# Films with (11-20) faces compared by electron affinity, minimum direct gap, surface energy and mean nearest-neighbour distance

Take 14 films with (11-20) faces. Their electron affinity, minimum direct gap, surface energy and mean nearest-neighbour distance were worked out with r2SCAN in VASP, and that is what the table shows.

| crystal | crystal structure | film | electron affinity (eV) | minimum direct gap (eV) | surface energy (J/m²) | mean nearest-neighbour distance (Å) |
|---|---|---|---|---|---|---|
| ScInO3(11-20) | R3c | 8.1 Å | 4.278 | 2.515 | 1.553 | 2.053 |
| Al2CO(11-20) | P-6m2 | 5.2 Å | 2.784 | 2.894 | 1.466 | 1.924 |
| Al3In2P5(11-20) | R3m | 6.0 Å | 4.811 | 0.911 | 0.906 | 2.390 |
| CaCd2P2(11-20) | P-3m1 | 4.3 Å | 3.350 | 1.448 | 0.776 | 2.626 |
| KZnP(11-20) | P6_3/mmc | 8.1 Å | 2.118 | 1.765 | 0.585 | 2.551 |
| InAlSb2(11-20) | R3m | 11.2 Å | 4.073 | 1.009 | 0.519 | 2.705 |
| MgBeSe2(11-20) | P3m1 | 11.6 Å | 2.438 | 3.617 | 0.309 | 2.291 |
| ZnHgSeS(11-20) | P3m1 | 6.1 Å | 4.111 | 1.992 | 0.287 | 2.362 |
| Zn2TeSe(11-20) | R3m | 4.1 Å | 2.947 | 2.894 | 0.262 | 2.430 |
| Ge2SnTe2Se(11-20) | P3m1 | 8.4 Å | 4.051 | 1.080 | 0.261 | 2.716 |
| HgCdTe2(11-20) | R3m | 9.4 Å | 4.072 | 1.265 | 0.202 | 2.784 |
| GaInAsN(11-20) | R3m | 5.4 Å | 4.521 | 0.775 | 0.189 | 2.143 |
| CsClO3(11-20) | R3m | 9.5 Å | 0.763 | 5.890 | 0.184 | 1.826 |
| MgSnPbSe3(11-20) | P3m1 | 4.1 Å | 3.014 | 2.395 | 0.165 | 2.681 |

Looking across the table, a larger electron affinity tends to come with a smaller minimum direct gap. The tendency does not hold for every pair. ScInO3(11-20) has the larger electron affinity (4.278 eV against 3.350 eV for CaCd2P2(11-20)), yet its minimum direct gap of 2.515 eV is larger than that of CaCd2P2(11-20), at 1.448 eV.